## Computed surface energy and mean nearest-neighbour distance across films with (001) faces that contain molybdenum

Calculations with PET-OMAD-S, carried out in UPET, give the surface energy and mean nearest-neighbour distance of the 12 films with (001) faces that contain molybdenum listed below.

| crystal | crystal structure | film | surface energy (J/m²) | mean nearest-neighbour distance (Å) |
|---|---|---|---|---|
| MoO2(001) | P4_2/mnm | 6.7 Å | 1.6 | 1.9259 |
| Mo2C(001) | Pbcn | 5.2 Å | 3.2 | 2.0364 |
| AlMoB(001) | Cmcm | 6.2 Å | 2.8 | 2.1245 |
| WMo(001) | P2_1/m | 5.1 Å | 3.5 | 2.4900 |
| WMo2Si6(001) | C222 | 19.7 Å | 1.8 | 2.5174 |
| W2Mo5(001) | C2/m | 5.2 Å | 3.4 | 2.5280 |
| HfMoSi(001) | Pnma | 12.2 Å | 2.6 | 2.5625 |
| Mo(001) | bcc | 4.7 Å | 3.6 | 2.6141 |
| TiAl4Mo(001) | C2/m | 12.1 Å | 1.8 | 2.6381 |
| MoGe2(001) | I4/mmm | 12.3 Å | 1.6 | 2.6443 |
| IrMo(001) | Pmma | 14.4 Å | 2.6 | 2.6812 |
| WMo2(001) | Fmmm | 20.0 Å | 3.0 | 2.6837 |

As far as this table shows, the surface energy cannot be told from the mean nearest-neighbour distance. Among these crystals, the largest mean nearest-neighbour distance belongs to WMo2(001) (2.6837 Å) and the smallest mean nearest-neighbour distance to MoO2(001) (1.9259 Å). Close in mean nearest-neighbour distance (2.4900 Å and 2.5174 Å), the crystals WMo(001) and WMo2Si6(001) are far apart in surface energy, at 3.5 J/m² and 1.8 J/m².